Calculated basal-plane product of resistivity and mean free path, electron–phonon coupling constant and lattice parameter a for crystals of space group I4/mmm that contain platinum

This covers 9 crystals of space group I4/mmm that contain platinum. The basal-plane product of resistivity and mean free path, electron–phonon coupling constant and lattice parameter a in the table were all obtained from r2SCAN calculations in the unnamed plane-wave code.

| crystal | basal-plane product of resistivity and mean free path (×10⁻¹⁶ Ω m²) | electron–phonon coupling λ | a (Å) |
|---|---|---|---|
| Pt2Si | 17.3 | 0.27 | 3.94 |
| Pt2Sn | 11.0 | 0.24 | 3.96 |
| Pt3Mo | 7.5 | 0.35 | 3.88 |
| CuPt3 | 7.0 | 0.57 | 3.87 |
| Pt3Re | 6.6 | 0.33 | 3.88 |
| AuPt2 | 6.3 | 0.43 | 2.81 |
| CuPt2 | 5.3 | 0.39 | 2.73 |
| Pt | 4.1 | 0.44 | 3.38 |
| Pt2Rh | 3.4 | 0.66 | 2.75 |

Going up in electron–phonon coupling constant, the basal-plane product of resistivity and mean free path mostly goes down: a larger electron–phonon coupling constant tends to come with a smaller basal-plane product of resistivity and mean free path. It doesn't hold for CuPt3 and CuPt2. With 0.57 against 0.39, CuPt3 has the larger electron–phonon coupling constant of the two, yet its basal-plane product of resistivity and mean free path (7.0 ×10⁻¹⁶ Ω m²) is larger than that of CuPt2 (5.3 ×10⁻¹⁶ Ω m²). Pt2Rh has the largest electron–phonon coupling constant in the table (0.66), and Pt2Sn has the smallest electron–phonon coupling constant (0.24).